Computed effective hole masses of crystals that contain tantalum

For 10 crystals that contain tantalum, effective hole masses were computed with r2SCAN, using VASP, and are collected below. Relaxation of the structures was done separately, with PBEsol, ahead of these runs. The column for mean atomic mass is fixed by each formula and was not calculated.

```
crystal             hole mass (mₑ)  mean atomic mass (u)
TaPb2SbO6 (Amm2)              0.50                  81.3
Mg4Ta2Se9 (P-3c1)             0.46                  78.0
TaIrO4 (P2_1/c)               1.12                  72.9
TaPb2PO6 (Amm2)               0.81                  72.2
MgTa2O6 (P4_2/mnm)            1.93                  53.6
TaNbO5 (Pmc2_1)               1.72                  50.6
LaScTaNbO8 (Cm)               3.93                  48.8
Ta2NbVO10 (Pm)                2.44                  47.6
LuSc5Ta2O14 (C2)              1.82                  44.8
Li2TaNbO6 (R3)                2.09                  38.4
```

As a rule, though with exceptions, the mean atomic mass is lower in crystals whose effective hole mass is larger. Compared with LuSc5Ta2O14, LaScTaNbO8 has a larger effective hole mass, 3.93 mₑ against 1.82 mₑ, and nevertheless a higher mean atomic mass, 48.8 u against 44.8 u. Those that contain niobium, 4 in number, average an effective hole mass of 2.54 mₑ. For the other crystals the mean is 1.11 mₑ.